For 6 crystals of three elements, the effective hole mass and minimum direct gap were calculated with WC using GPAW 26.7.0, and the results are given in the following table. These calculations were based on structures that had earlier been relaxed with r2SCAN. No calculation was needed for the mean atomic mass, which was derived from the formula of each crystal.

```
crystal	mean atomic mass (u)	hole mass (mₑ)	minimum direct gap (eV)
Ga5AsP4 (Cm)	54.74	0.21	1.5
Al3SbAs2 (Cm)	58.76	0.21	1.0
Zn2HgS3 (P3m1)	71.25	0.28	0.3
Al6GaP7 (Cm)	32.03	0.32	1.8
Al5AsP4 (Cm)	33.37	0.36	1.7
Ta2MoO8 (Cmm2)	53.26	2.40	1.6
```

The largest minimum direct gap in the table was that of Al6GaP7 (1.8 eV), and the smallest was that of Zn2HgS3 (0.3 eV). When the crystals were arranged by mean atomic mass, they stood in reverse order of minimum direct gap, with no exceptions. For the 3 crystals in the table that contain phosphorus, the minimum direct gap averaged 1.7 eV. The remaining crystals averaged 1.0 eV.